Crystals that contain lithium, calculated band gap and effective hole mass

The table below lists the band gap and effective hole mass of 9 crystals that contain lithium, calculated with TPSS in VASP. We did not relax the structures with the same method: that step was done with PBE.

| crystal | structure | band gap (eV) | hole mass (mₑ) |
|---|---|---|---|
| NaLiAl2O4 | Pc | 4.194 | 3.0 |
| Li2TaPO6 | R3 | 3.688 | 2.6 |
| Li2TaAsO6 | R3 | 2.825 | 2.3 |
| LiLa2RuO6 | P2_1/c | 0.515 | 2.3 |
| Li2TaSbO6 | R3 | 3.107 | 2.2 |
| Li2TaNbO6 | R3 | 3.655 | 1.9 |
| Li3PSe4 | I-42m | 2.039 | 1.0 |
| Li2TaNbS6 | R3 | 0.900 | 0.7 |
| Li2TaNbSe6 | R3 | 0.417 | 0.5 |

Of all entries, NaLiAl2O4 has the largest effective hole mass (3.0 mₑ), while Li2TaNbSe6 has the smallest (0.5 mₑ). In most cases, the crystal with the larger band gap also has the larger effective hole mass. An example that does not fit is Li2TaNbO6, whose band gap (3.655 eV) is larger than that of LiLa2RuO6 (0.515 eV), although its effective hole mass (1.9 mₑ) is smaller than that of LiLa2RuO6 (2.3 mₑ). Averaged over the 6 crystals that contain oxygen, the effective hole mass is 2.4 mₑ. For the rest it is 0.7 mₑ. Down one group (Li2TaNbO6 1.9 mₑ, Li2TaNbS6 0.7 mₑ, Li2TaNbSe6 0.5 mₑ), the effective hole mass decreases without exception.